# Crystals of space group Immm that contain oxygen: volume per atom and net spin moment per atom

I ran 7 crystals of space group Immm that contain oxygen through GPAW at the PBEsol level. The table gives their volume per atom and net spin moment per atom.

\begin{tabular}{lrr}
\hline
crystal & volume per atom (Å³) & net moment per atom (μB) \\
\hline
BaY2MnO5 & 13.669 & 0.46 \\
BaY2FeO5 & 13.416 & 0.35 \\
BaY2CoO5 & 13.258 & 0.25 \\
NbVSn2O8 & 11.569 & 0.16 \\
VSn3O8 & 11.559 & 0.08 \\
Ti3TaO8 & 10.771 & 0.04 \\
Ti3VO8 & 10.237 & 0.08 \\
\hline
\end{tabular}

There is a rough trend. A larger net spin moment per atom mostly comes with a larger volume per atom. Ti3VO8 and Ti3TaO8 go against this. Ti3VO8 has the larger net spin moment per atom of the two (0.08 μB against 0.04 μB), but its volume per atom is smaller: 10.237 Å³ against 10.771 Å³.

The 3 crystals that contain yttrium have a mean volume per atom of 13.448 Å³. The others average 11.034 Å³. Of all these crystals, BaY2MnO5 has the largest volume per atom and Ti3VO8 the smallest. The values are 13.669 Å³ and 10.237 Å³.